The table lists the mean nearest-neighbour distance and formation energy of 20 crystals that contain indium, calculated with PBE in VASP 6.6.1. The mean atomic mass is not a calculated result. It follows directly from the formula.

\begin{tabular}{lrrrr}
\hline
crystal & structure & mean atomic mass (u) & mean nearest-neighbour distance (Å) & formation energy (eV/atom) \\
\hline
AlGaInH9 & P3m1 & 18.4 & 1.7518 & 0.22 \\
InAgMo2O8 & I-4 & 45.2 & 1.8972 & -1.63 \\
MgIn2Cd2SiO8 & Cm & 45.3 & 1.9771 & -1.76 \\
MnIn2FeO6 & P-6m2 & 43.6 & 2.0181 & -1.50 \\
Hf2Ga2InN5 & R-3m & 68.1 & 2.2256 & -0.65 \\
Al2In2Sb3N & Cmm2 & 82.9 & 2.3369 & -0.03 \\
VInHg2As4 & I-4 & 108.3 & 2.4946 & 0.07 \\
AlIn3As2P2 & Fmm2 & 72.9 & 2.4963 & -0.31 \\
GaInAs2 & Pmc2\_1 & 83.6 & 2.5376 & -0.27 \\
GaIn3As3P & Pm & 83.7 & 2.5425 & -0.25 \\
AlIn3Sb2P2 & Cm & 84.6 & 2.5653 & -0.18 \\
Ga3InSb3As & R3m & 95.5 & 2.6281 & -0.16 \\
BaNaGaIn2P4 & P-42m & 64.8 & 2.6462 & -0.22 \\
InSn2N & P6\_3/mmc & 91.6 & 2.6603 & 0.29 \\
Zr2ZnInPd & Cmmm & 93.8 & 2.7358 & -0.46 \\
Zn3In & Pmm2 & 77.7 & 2.7652 & 0.11 \\
AlIn6Sb7 & Cm & 112.0 & 2.8215 & -0.13 \\
GaIn4Sb5 & I-4m2 & 113.8 & 2.8266 & -0.12 \\
InAuPtSn & F-43m & 156.4 & 2.9757 & -0.14 \\
AlIn5Sb6 & Immm & 111.0 & 3.0760 & 0.08 \\
\hline
\end{tabular}

Crystals with a larger mean nearest-neighbour distance mostly have a higher mean atomic mass as well. The tendency does not hold for Zn3In and VInHg2As4. Although Zn3In has a larger mean nearest-neighbour distance (2.7652 Å against 2.4946 Å), its mean atomic mass of 77.7 u is lower than the 108.3 u of VInHg2As4. The mean nearest-neighbour distance is largest for AlIn5Sb6, at 3.0760 Å, and smallest for AlGaInH9, at 1.7518 Å.